# Calculated change in volume per atom, distance to the site's neighbours and maximum gap near the Fermi level for point defects in crystals that contain selenium

The table lists change in volume per atom, distance to the site's neighbours and maximum gap near the Fermi level for 16 point defects in crystals that contain selenium, calculated with GFN1-xTB in tblite.

| crystal | crystal structure | defect | change in volume (%) | mean distance to neighbours (Å) | max. gap near the Fermi level (eV) |
|---|---|---|---|---|---|
| ZrSe2 | CdI2 type | Cl-doped, +0.75% biaxial strain in the (0001) plane, cell of 27 atoms | 0.21 | 2.74 | 0.364 |
| WMoSe3S | P3m1 | As-doped, −2% biaxial strain in the (0001) plane, cell of 24 atoms | −2.26 | 2.56 | 0.463 |
| W4SeS7 | Cm | 14.3% P | −2.85 | 2.47 | 0.467 |
| W4Se7S | P3m1 | As-doped, cell of 36 atoms | −1.79 | 2.53 | 0.469 |
| WMoSe4 | P-6m2 | P-doped, cell of 24 atoms | −1.53 | 2.45 | 0.482 |
| Mo4Se5S3 | Pm | 10% As | −3.67 | 2.62 | 0.596 |
| W2SeS3 | P3m1 | N-doped, cell of 24 atoms | −1.18 | 2.02 | 0.630 |
| MoSeS | R3m | As-doped, −3% biaxial strain in the (0001) plane, cell of 36 atoms | 0.36 | 2.67 | 0.668 |
| Mo2Se3S | P3m1 | Sb-doped, cell of 24 atoms | −3.42 | 2.85 | 0.726 |
| WMoSe2S2 | Pm | As-doped, cell of 24 atoms | −2.58 | 2.58 | 0.784 |
| Mo2SeS3 | Cm | 25% Ta | −3.45 | 2.48 | 0.913 |
| WMo3Se3S5 | Pm | As-doped, cell of 24 atoms | −3.00 | 2.59 | 0.989 |
| WSe2 | P6_3/mmc | Nb-doped, cell of 24 atoms | −1.40 | 2.52 | 1.029 |
| W2Mo2SeS7 | P3m1 | Te-doped, cell of 48 atoms | 0.85 | 2.71 | 1.094 |
| WMoSeS3 | P3m1 | P-doped, cell of 24 atoms | −1.35 | 2.51 | 1.134 |
| W4Se5S3 | P3m1 | Mo-doped, cell of 36 atoms | 0.20 | 2.54 | 1.191 |

Of all entries, Te-doped W2Mo2SeS7 has the largest change in volume per atom and Mo4Se5S3 with 10% As the smallest change in volume per atom, at 0.85 % and −3.67 %. Here the change in volume per atom says little about the maximum gap near the Fermi level.